For 9 crystals of space group Cm, band gaps were computed. The method was PBE+D3, and the program was SIESTA 5.4.2. The table shows the results. The structures used here come from a relaxation with PBEsol. That step came first. Unlike the other values, the mean atomic mass is fixed by the formula.

```
crystal	mean atomic mass (u)	band gap (eV)
Al2GaInSb4	90.69	0.536
Al8AsP7	31.72	0.604
Cd2Cu4Sn2Te7S	102.61	0.000
In8AsP7	75.64	0.614
MgSiO3	20.08	1.514
ZnSiO3	28.29	1.101
Ga6Sb3As2P	80.37	0.000
MgZn3SeS3	49.45	2.275
Ga8AsP7	53.10	0.762
```

- The series Al8AsP7 0.604 eV, Ga8AsP7 0.762 eV, In8AsP7 0.614 eV replaces one element by the next one down its group. The band gap neither rises nor falls all the way.
- A larger band gap mostly goes with a lower mean atomic mass.
- Compare MgZn3SeS3 and ZnSiO3. For MgZn3SeS3, the band gap is 2.275 eV, for ZnSiO3 it is 1.101 eV. So the band gap of MgZn3SeS3 is larger. But the mean atomic mass of MgZn3SeS3, 49.45 u, is higher than that of ZnSiO3, 28.29 u.
- The band gap is almost equal for Al8AsP7 (0.604 eV) and In8AsP7 (0.614 eV). The mean atomic mass is not: 31.72 u for Al8AsP7, 75.64 u for In8AsP7.